Crystals of space group Pn-3m: maximum zone-centre phonon frequency without LO shift, elastic constant C11 and volume per atom

This entry covers 6 crystals of space group Pn-3m. Their maximum zone-centre phonon frequency without LO shift, elastic constant C11 and volume per atom come from PET-OMat-S calculations run in UPET 0.3.1.

```
crystal  max. phonon at Γ, no LO shift (cm⁻¹)  C11 (GPa)  volume per atom (Å³)
Cu2O                                    617.4      100.0                 13.09
Ag2O                                    514.6       69.5                 18.57
Cu3Sb2                                  206.6       76.1                 21.14
Na2O                                    418.8       35.5                 21.54
Hg3As2                                  121.9       45.6                 28.36
Cd3Sb2                                  122.3       42.0                 32.28
```

A larger volume per atom tends to come with a lower maximum zone-centre phonon frequency without LO shift in this table. Na2O does not fit this tendency. Its volume per atom is larger than that of Cu3Sb2 (21.54 Å³ against 21.14 Å³), yet its maximum zone-centre phonon frequency without LO shift is higher (418.8 cm⁻¹ against 206.6 cm⁻¹). Looking at the maximum zone-centre phonon frequency without LO shift, Hg3As2 is at the low end of the table with 121.9 cm⁻¹ and Cu2O at the high end with 617.4 cm⁻¹.